For 14 crystals with the cubic perovskite structure, the table reports bulk modulus and lattice parameter a as obtained from calculations with PBE. These calculations were carried out in Quantum ESPRESSO 7.5.

\begin{tabular}{lrr}
\hline
crystal & bulk modulus (GPa) & a (Å) \\
\hline
TlPbI3 & 15.5 & 6.3372 \\
CsCaCl3 & 24.1 & 5.4616 \\
MnTlF3 & 64.9 & 4.3009 \\
BaZrO3 & 150.7 & 4.2312 \\
SrZrO3 & 153.9 & 4.1746 \\
TaPbO3 & 189.8 & 4.0838 \\
BaTiO3 & 163.3 & 4.0270 \\
CaTaO3 & 189.4 & 4.0233 \\
MoPbO3 & 187.8 & 4.0206 \\
SrMoO3 & 183.9 & 3.9972 \\
LaGaO3 & 177.4 & 3.9106 \\
SrMnO3 & 163.3 & 3.8413 \\
MgTiO3 & 183.2 & 3.8304 \\
YAlO3 & 199.8 & 3.7172 \\
\hline
\end{tabular}

The data show a tendency for the bulk modulus and the lattice parameter a to move in opposite directions. A crystal with a higher bulk modulus mostly has a smaller lattice parameter a. A counterexample is found in TaPbO3 and SrMnO3. With 189.8 GPa against 163.3 GPa, TaPbO3 has the higher bulk modulus. With 4.0838 Å against 3.8413 Å, its lattice parameter a is still larger than that of SrMnO3. Another exception involves CaTaO3 and LaGaO3. Here CaTaO3 has a higher bulk modulus, 189.4 GPa versus 177.4 GPa. Its lattice parameter a of 4.0233 Å is still larger than the 3.9106 Å of LaGaO3. The mean bulk modulus is 176.6 GPa over the 11 crystals that contain oxygen. Over all other crystals it is 34.8 GPa.